Table of mean nearest-neighbour distance, bulk modulus and elastic constant C11 for crystals of two elements

For 17 crystals of two elements I calculated the mean nearest-neighbour distance, bulk modulus and elastic constant C11 with LDA, running the calculations in CP2K. The results are in the table that follows.

<table>
<tr><th>crystal</th><th>structure</th><th>mean nearest-neighbour distance (Å)</th><th>bulk modulus (GPa)</th><th>C11 (GPa)</th></tr>
<tr><td>BN</td><td>wurtzite</td><td>1.55</td><td>393.91</td><td>980.00</td></tr>
<tr><td>SiC</td><td>P-6m2</td><td>1.74</td><td>207.10</td><td>499.74</td></tr>
<tr><td>GaN</td><td>P-6m2</td><td>1.84</td><td>101.07</td><td>432.01</td></tr>
<tr><td>BAs</td><td>zinc blende</td><td>2.05</td><td>143.43</td><td>288.98</td></tr>
<tr><td>GaN</td><td>zinc blende</td><td>1.94</td><td>198.50</td><td>284.76</td></tr>
<tr><td>InC</td><td>rock salt</td><td>2.37</td><td>153.34</td><td>263.10</td></tr>
<tr><td>ScSb</td><td>rock salt</td><td>2.87</td><td>77.14</td><td>184.29</td></tr>
<tr><td>CuO</td><td>wurtzite</td><td>1.89</td><td>163.28</td><td>169.97</td></tr>
<tr><td>PbS</td><td>rock salt</td><td>2.90</td><td>66.23</td><td>162.77</td></tr>
<tr><td>Sn3N4</td><td>I-43d</td><td>2.02</td><td>107.58</td><td>142.58</td></tr>
<tr><td>ZnS</td><td>wurtzite</td><td>2.30</td><td>86.52</td><td>137.85</td></tr>
<tr><td>ZnAg</td><td>CsCl type</td><td>2.68</td><td>128.61</td><td>136.86</td></tr>
<tr><td>Ge3Sn</td><td>P-4m2</td><td>2.49</td><td>62.55</td><td>124.15</td></tr>
<tr><td>GaAs</td><td>zinc blende</td><td>2.43</td><td>73.54</td><td>116.39</td></tr>
<tr><td>CdAg</td><td>CsCl type</td><td>2.84</td><td>110.85</td><td>114.48</td></tr>
<tr><td>InS</td><td>rock salt</td><td>2.77</td><td>73.35</td><td>96.50</td></tr>
<tr><td>ZnI2</td><td>P4_2/nmc</td><td>2.60</td><td>18.14</td><td>52.74</td></tr>
</table>

On the whole, the bulk modulus is higher where the elastic constant C11 is higher, though not in every case. PbS and CdAg go against this: with 162.77 GPa against 114.48 GPa, PbS has the higher elastic constant C11, while its bulk modulus (66.23 GPa) is lower than that of CdAg (110.85 GPa). The highest elastic constant C11 in the table belongs to BN, at 980.00 GPa, and the lowest to ZnI2, at 52.74 GPa. Of the crystals in the table, 4 contain nitrogen. Their mean elastic constant C11 is 459.84 GPa, while the others average 180.60 GPa.